## Computed elastic constant C13, volume per atom and elastic constant C33 of crystals that contain gallium

I ran PET-OMat-S+D3(BJ) calculations in UPET 0.3.1 for 10 crystals that contain gallium, and the table collects the resulting elastic constant C13, volume per atom and elastic constant C33.

| crystal | structure | C13 (GPa) | volume per atom (Å³) | C33 (GPa) |
|---|---|---|---|---|
| AlGa4InSb6 | R3 | 24.3 | 29.9 | 101.1 |
| Ga3InTeSe3 | P3m1 | 12.9 | 27.0 | 36.6 |
| Ga5InSb3As3 | P3m1 | 24.7 | 26.8 | 122.3 |
| Al2GaSb2P | P3m1 | 31.1 | 25.8 | 121.0 |
| Ga4In3As7 | R3m | 33.1 | 25.4 | 118.7 |
| Ga4TeSe2S | R3m | 11.1 | 24.9 | 37.3 |
| GaTlS2 | P-6m2 | 12.5 | 24.5 | 44.0 |
| Sr2CaGa3Sn3H3 | R3 | 25.1 | 20.8 | 55.0 |
| AlGa4P5 | R3m | 39.9 | 20.2 | 170.0 |
| Sc2GaIn2N5 | R3m | 96.9 | 11.5 | 344.4 |

The elastic constant C13 and the elastic constant C33 broadly move together here. A higher elastic constant C13 usually means a higher elastic constant C33, though not in every case. Ga4In3As7 goes against this. Its elastic constant C13 is higher than that of Ga5InSb3As3 (33.1 GPa against 24.7 GPa), yet its elastic constant C33 is lower (118.7 GPa against 122.3 GPa). Of all the entries, Sc2GaIn2N5 comes out with the highest elastic constant C13 (96.9 GPa) and Ga4TeSe2S with the lowest (11.1 GPa).